Calculations with PET-MAD-S 1.6+D3(BJ) in UPET were carried out for 13 crystals of space group Pnma. The resulting formation energy, density and volume per atom are summarized in the table. Unlike the other quantities, the mean atomic mass was not calculated but derived from the formula.

```
crystal	formation energy (eV/atom)	density (g/cm³)	volume per atom (Å³)	mean atomic mass (u)
BiSBr	-0.80	6.5	27.50	107
BiSbS3	-0.46	5.7	24.66	85
TiPtSi	-1.10	10.3	14.54	90
Sb2S3	-0.39	4.6	24.51	68
Sr2ZnS3	-2.05	4.0	23.17	56
Sb2Se3	-0.29	5.7	27.86	96
Ba2ZnS3	-2.08	4.6	26.31	73
SbSI	-0.54	5.2	29.97	94
SrF2	-4.29	4.8	14.58	42
BiSCl	-0.88	5.9	25.75	92
CaF2	-4.28	3.6	12.15	26
SbSeI	-0.48	5.7	31.93	109
Sb2Te3	-0.11	6.2	33.53	125
```

The volume per atom is largest for Sb2Te3 (33.53 Å³) and smallest for CaF2 (12.15 Å³). A broad positive relation between volume per atom and mean atomic mass is seen: the crystals with a larger volume per atom mostly show a higher mean atomic mass. The tendency does not hold for Sb2S3 and TiPtSi. With a volume per atom of 24.51 Å³, Sb2S3 exceeds TiPtSi (14.54 Å³), but its mean atomic mass, 68 u, is lower than that of TiPtSi, 90 u. The crystals TiPtSi and SrF2 have nearly the same volume per atom (14.54 Å³ and 14.58 Å³) but clearly different mean atomic masses (90 u and 42 u).